Calculations with LDA in FLEUR provided the band gaps of 18 crystals that contain iodine, which are summarized in the table below. Structural relaxation had been done separately, with PBEsol, prior to the calculations reported here. Only the mean atomic mass is not a calculated quantity here. It is fixed by the formula.

\begin{tabular}{lrrr}
\hline
crystal & structure & mean atomic mass (u) & band gap (eV) \\
\hline
RbGeI3 & R3m & 107.76 & 0.3 \\
NaI & rock salt & 74.95 & 3.4 \\
Bi4PIO4 & C2/m & 105.78 & 0.2 \\
Ti2INF2 & Pmmm & 45.77 & 0.0 \\
Ba2IN & R-3m & 103.89 & 1.0 \\
Pb3IF5 & Cmc2\_1 & 93.72 & 3.0 \\
Ni2PI & R-3m & 68.81 & 0.0 \\
RbI & rock salt & 106.18 & 3.6 \\
Zn2PI & R-3m & 72.16 & 0.0 \\
Sr2AsI & R-3m & 94.27 & 1.3 \\
KNa3I4 & Pm-3m & 76.96 & 3.3 \\
Cs3RbIBrCl2 & P4/mmm & 95.24 & 3.8 \\
PbI2 & Pnma & 153.67 & 2.1 \\
Li6IBrCl4 & Cmmm & 32.52 & 4.9 \\
Ti2InS4I & P4/mmm & 58.21 & 0.0 \\
Cs3KIBrCl2 & P4/mmm & 89.44 & 3.8 \\
SrCaSbI & Pmmm & 94.09 & 0.0 \\
Ca2IN & R-3m & 55.27 & 2.1 \\
\hline
\end{tabular}

No clear connection between the mean atomic mass and the band gap can be seen in these data. Cs3RbIBrCl2 and SrCaSbI have nearly the same mean atomic mass (95.24 u and 94.09 u), but their band gap differs clearly: 3.8 eV against 0.0 eV. Crystals that contain chlorine, of which there are 3, show a mean band gap of 4.2 eV, while the other crystals average 1.4 eV.